Crystals that contain tellurium compared by minimum direct gap and mean nearest-neighbour distance

Below are the minimum direct gap and mean nearest-neighbour distance of 8 crystals that contain tellurium. Each value was computed with PBE in SIESTA 5.4.2.

| crystal | minimum direct gap (eV) | mean nearest-neighbour distance (Å) |
|---|---|---|
| Pb2TeS (P4/mmm) | 0.245 | 3.1763 |
| SrZnTeSe (R3m) | 1.260 | 2.9071 |
| Zn2TeS (R3m) | 0.396 | 2.4289 |
| RbK3Te4Se (Imm2) | 0.784 | 3.1025 |
| Ga2HgTe4 (I-4) | 0.736 | 2.7190 |
| MgTe (P6_422) | 1.530 | 2.8631 |
| BeTe (zinc blende) | 3.659 | 2.4453 |
| Mg3Te2Se (C222) | 1.094 | 2.7622 |

Here the minimum direct gap and the mean nearest-neighbour distance do not vary together in any recognizable way. Of the crystals listed, BeTe has the largest minimum direct gap, 3.659 eV, and Pb2TeS has the smallest, 0.245 eV.